# Table of density of states near the Fermi level, Young's modulus, elastic constant C12 and elastic constant C11 for crystals that contain copper

This table covers density of states near the Fermi level, Young's modulus, elastic constant C12 and elastic constant C11 for 14 crystals that contain copper. The numbers come from calculations. They were run in VASP with PBEsol.

| crystal | DOS within 0.2 eV of the Fermi level (states/eV per atom) | Young's modulus (GPa) | C12 (GPa) | C11 (GPa) |
|---|---|---|---|---|
| InCuSn2 (P4/mmm) | 0.447 | 19.23 | 64.06 | 68.4 |
| NaCu2 (cubic Laves) | 0.276 | 94.92 | 47.87 | 112.9 |
| CuAuSn (I4/mmm) | 0.297 | 92.98 | 79.15 | 142.5 |
| Hf2AlCu (P4/mmm) | 0.617 | 146.55 | 91.68 | 180.0 |
| Li2CuP (P6_3/mmc) | 0.091 | 118.14 | 50.89 | 182.5 |
| CdCu5 (P6/mmm) | 0.340 | 125.67 | 101.28 | 185.6 |
| Ti2CuAg (P4mm) | 0.582 | 161.66 | 110.95 | 187.1 |
| CuAg (WC type) | 0.307 | 113.86 | 118.59 | 190.1 |
| TiAlCuW (F-43m) | 0.886 | 115.90 | 149.63 | 191.6 |
| CuAg (P3m1) | 0.287 | 109.90 | 120.40 | 196.3 |
| Cu7W (Fm-3m) | 1.027 | 160.42 | 159.17 | 219.8 |
| CuPd3 (I4/mmm) | 1.263 | 155.55 | 183.11 | 231.9 |
| CuPbO2 (P4/mmm) | 0.343 | 130.67 | 132.56 | 242.2 |
| InCuPt2 (P4/mmm) | 0.256 | 189.26 | 161.64 | 265.5 |

Compare the elastic constant C11 with the elastic constant C12. Crystals with a higher elastic constant C11 mostly have a higher elastic constant C12 too. This is a tendency, not a rule. Not every pair fits. Li2CuP has the higher elastic constant C11, 182.5 GPa compared with 142.5 GPa for CuAuSn. Its elastic constant C12, 50.89 GPa, is lower than the 79.15 GPa of CuAuSn. A further exception follows. For CuPbO2, the elastic constant C11 is 242.2 GPa. For Cu7W, it is 219.8 GPa. So CuPbO2 has the higher elastic constant C11. But the elastic constant C12 of CuPbO2 is lower, at 132.56 GPa against 159.17 GPa for Cu7W. The top value of the elastic constant C11 belongs to InCuPt2: 265.5 GPa. The bottom value belongs to InCuSn2: 68.4 GPa.